PBE calculations in GPAW 26.7.0 supplied the band gap, mean nearest-neighbour distance and effective hole mass of the 6 sheets that contain sulfur in the following table.

| crystal | band gap (eV) | mean nearest-neighbour distance (Å) | hole mass (mₑ) |
|---|---|---|---|
| ZrHf2TiS8 | 0.71 | 2.510 | 0.23 |
| ZrSn2SeS5 | 0.78 | 2.553 | 0.38 |
| Hf2SnSeS5 | 0.79 | 2.563 | 0.29 |
| Ge5Pb3Se5S3 | 0.80 | 2.580 | 0.32 |
| ZrTiPtS6 | 0.92 | 2.447 | 0.43 |
| Ga7InSe5S3 | 1.77 | 2.445 | 2.87 |

Sorting the table by band gap shows the effective hole mass increasing for the most part. The tendency fails for Hf2SnSeS5 relative to ZrSn2SeS5: the band gap is larger for Hf2SnSeS5 (0.79 eV, as against 0.78 eV), whereas the effective hole mass is smaller (0.29 mₑ, as against 0.38 mₑ). The band gap ranges from 0.71 eV for ZrHf2TiS8 to 1.77 eV for Ga7InSe5S3.